The table holds calculated change in volume per atom and distance to the site's neighbours for 6 tungsten-doped crystals. The method was SevenNet-l3i5, and the program was SevenNet 0.13.0.

| crystal | crystal structure | defect | change in volume (%) | mean distance to neighbours (Å) |
|---|---|---|---|---|
| Al2O3 | R-3c | W-doped, cell of 40 atoms | 3.551 | 2.1164 |
| GaInO3 | R3c | W-doped, cell of 40 atoms | 0.465 | 2.1400 |
| AlInO3 | R3c | W-doped, cell of 40 atoms | 0.383 | 2.1709 |
| TaNb2CN2 | P-6m2 | W-doped, cell of 24 atoms | -0.807 | 2.2487 |
| Nb3B2 | P4/mbm | W-doped, cell of 30 atoms | -0.601 | 2.4576 |
| Ti3PtSi4 | Pm | W-doped, cell of 32 atoms | -0.235 | 2.6411 |

The distance to the site's neighbours ranges from 2.1164 Å for W-doped Al2O3 to 2.6411 Å for W-doped Ti3PtSi4. Crystals with a larger distance to the site's neighbours mostly have a smaller change in volume per atom. The trend fails for W-doped Ti3PtSi4 and W-doped TaNb2CN2. Their distance to the site's neighbours values are 2.6411 Å and 2.2487 Å. Their change in volume per atom values are -0.235 % and -0.807 %. The change in volume per atom of W-doped Ti3PtSi4 is larger, although its distance to the site's neighbours is larger. On average, the distance to the site's neighbours is 2.1424 Å for the crystals that contain oxygen, of which there are 3. It is 2.4491 Å for the rest.